Below are 7 crystals of space group P3m1 that contain platinum. For each one the table gives the mean nearest-neighbour distance and degree of spin polarisation near the Fermi level, as calculated with PBEsol in GPAW.

| crystal | mean nearest-neighbour distance (Å) | degree of spin polarisation (%) |
|---|---|---|
| Pt7Rh3 | 2.71 | 0 |
| MnNiPt | 2.52 | 0 |
| V3Pd3Pt2Ge2 | 2.48 | 19 |
| NiCuPt | 2.52 | 62 |
| CoCuPt | 2.53 | 62 |
| Co5CuPt2 | 2.50 | 60 |
| CoNiPt2 | 2.51 | 65 |

The largest mean nearest-neighbour distance in the table belongs to Pt7Rh3 (2.71 Å). The smallest mean nearest-neighbour distance belongs to V3Pd3Pt2Ge2 (2.48 Å). No clear pattern connects degree of spin polarisation near the Fermi level with mean nearest-neighbour distance across the table.